We calculated the mean nearest-neighbour distance and heat capacity at 300 K of 13 crystals of two elements with LDA, using VASP 6.6.1. The values are collected below.

```
crystal,mean nearest-neighbour distance (Å),isobaric heat capacity at 300 K (J/(K·mol of atoms))
AlN (zinc blende),1.884,15.0
AlB2 (P6/mmm),1.934,16.0
Li2O (antifluorite),1.950,17.2
TaC (rock salt),2.212,18.6
ZnO (zinc blende),1.951,19.8
AlP (zinc blende),2.357,20.6
SiGe (zinc blende),2.384,21.5
ZnTe (zinc blende),2.601,24.1
MnFe (P4/mmm),2.402,24.3
BaS (rock salt),3.153,24.3
K2S (antifluorite),3.118,24.6
CaPd (CsCl type),2.961,24.9
Pt3Pb (Cu3Au type),2.862,25.5
```

The highest heat capacity at 300 K in the table belongs to Pt3Pb (25.5 J/(K·mol of atoms)), the lowest to AlN (15.0 J/(K·mol of atoms)). Sorting by heat capacity at 300 K roughly sorts by mean nearest-neighbour distance too: a higher heat capacity at 300 K mostly goes with a larger mean nearest-neighbour distance. Pt3Pb and BaS break the pattern. Pt3Pb has the higher heat capacity at 300 K, 25.5 J/(K·mol of atoms) to 24.3 J/(K·mol of atoms), but its mean nearest-neighbour distance is smaller, 2.862 Å to 3.153 Å.